## Net spin moments per atom of crystals of space group Pnma

Calculated values only: net spin moments per atom of 8 crystals of space group Pnma, obtained with VASP 6.6.1 at the LAK level. All calculations start from structures relaxed with PBEsol. Mean atomic mass follows from the chemical formula alone and is given for comparison.

| crystal | net moment per atom (μB) | mean atomic mass (u) |
|---|---|---|
| FeB | 1.06 | 33.3 |
| CaMnO3 | 0.60 | 28.6 |
| NdGaO3 | 0.60 | 52.4 |
| LiFePO4 | 0.57 | 22.5 |
| VO2 | 0.33 | 27.6 |
| MnSe2 | 0.00 | 71.0 |
| MnPd2 | 0.00 | 89.3 |
| MnAs | 1.20 | 64.9 |

The mean atomic mass and the net spin moment per atom do not follow each other in any clear way here.